**Crystals of two elements and their calculated maximum atomic spin moments**

This table holds calculated values of the maximum atomic spin moments for 12 crystals of two elements, obtained with HSEsol in the unnamed plane-wave code. A relaxation with PBE provides the crystal structures used here. The formula fixes the mean atomic mass, so this column does not depend on the calculations.

```
crystal	max. spin moment of an atom (μB)	mean atomic mass (u)
VO2 (rutile)	0.8	27.6
VO2 (I4/m)	0.8	27.6
VO2 (P4_2/mnm)	0.8	27.6
VO2 (C2/m)	0.8	27.6
VO2 (fluorite)	1.1	27.6
Fe2O3 (R-3c)	0.9	31.9
VN (rock salt)	1.2	32.5
CrN (I4/mmm)	2.4	33.0
FeO (P4_2/mmc)	1.7	35.9
FeO (rock salt)	3.6	35.9
CoO (R-3m)	2.6	37.5
MnS (NiAs type)	4.3	43.5
```

On the whole, the maximum atomic spin moment rises with the mean atomic mass, with some exceptions. Fe2O3 and VO2 (fluorite) go against this tendency: Fe2O3 has the higher mean atomic mass (31.9 u against 27.6 u), yet its maximum atomic spin moment is smaller (0.9 μB against 1.1 μB).